On the formation energy, density and volume per atom of crystals of space group Amm2

Below are the formation energy, density and volume per atom of 9 crystals of space group Amm2. All values were calculated with r2SCAN in VASP.

```
crystal,formation energy (eV/atom),density (g/cm³),volume per atom (Å³)
Ni2Pd3PtSi3,-0.653,9.8,13.4
KHf2TiO6,-3.211,6.6,13.6
ZrTa2NbSi8,-0.376,7.0,15.3
Cu2AuSn,0.033,11.5,16.0
TaPb2BiO6,-1.860,8.9,16.9
Cu3SbS4,-0.264,4.9,18.6
Si5GeSn2,0.098,3.9,23.7
Ca8Bi3PO2,-1.770,4.7,25.6
AlGa3Sb3As,-0.258,5.1,27.6
```

A larger volume per atom tended to go with a lower density. One exception was Cu2AuSn: its volume per atom was larger than that of KHf2TiO6 (16.0 Å³ against 13.6 Å³), yet its density was higher (11.5 g/cm³ against 6.6 g/cm³). The higher density of Cu2AuSn came from its heavier atoms: the mean atomic mass was 110.7 u, compared with 54.0 u for KHf2TiO6. This outweighed its larger volume per atom. With almost equal volume per atom (13.4 Å³ for Ni2Pd3PtSi3, 13.6 Å³ for KHf2TiO6), the two differed clearly in density, at 9.8 g/cm³ and 6.6 g/cm³.

These calculations did not show whether all of these crystals can be made, and some exist only on paper.